# Transverse speed of sound and volume per atom of crystals of space group I-4m2

The 18 crystals of space group I-4m2 in the table below were treated with MACE-MPA-0 in MACE 0.3.16, and their calculated transverse speed of sound and volume per atom are listed.

```
crystal	transverse speed of sound (km/s)	volume per atom (Å³)
Mg3Te2Se	1.979	31.7
MnCdTeSe	1.587	31.3
In5AsP4	2.391	27.2
GaIn2As2P	2.281	26.7
In2BAsP2	1.849	21.7
KFeNiAs2	1.988	19.9
GdYSi4	2.641	19.1
GdScSi4	2.135	18.0
CuAg2Sn	1.207	17.8
NiPtSi	2.144	14.1
ScTaO4	3.058	13.5
Ti2Mo2CN	3.564	13.1
NbGaO4	3.074	12.7
MnMoN	3.438	11.3
LuNbSi2O8	3.975	11.2
HfTiSiGeO8	3.492	10.9
Li2NiAuO4	2.954	9.9
GaB2PN2	4.573	9.6
```

Of the crystals considered, Mg3Te2Se has the largest volume per atom, at 31.7 Å³, whereas GaB2PN2, at 9.6 Å³, has the smallest. Crystals with a higher transverse speed of sound generally have a smaller volume per atom. In5AsP4 and CuAg2Sn depart from this pattern: with 2.391 km/s against 1.207 km/s, In5AsP4 has the higher transverse speed of sound, yet its volume per atom of 27.2 Å³ is larger than the 17.8 Å³ found for CuAg2Sn. Another departure from the tendency concerns Ti2Mo2CN and Li2NiAuO4, with transverse speed of sound values of 3.564 km/s and 2.954 km/s and volume per atom values of 13.1 Å³ and 9.9 Å³, respectively, so that the higher transverse speed of sound is here accompanied by the larger volume per atom. The 3 crystals that contain indium have a mean volume per atom of 25.2 Å³, compared with 16.3 Å³ for the remainder. The transverse speed of sound of Mg3Te2Se (1.979 km/s) is close to that of KFeNiAs2 (1.988 km/s), whereas their volumes per atom differ appreciably (31.7 Å³ and 19.9 Å³).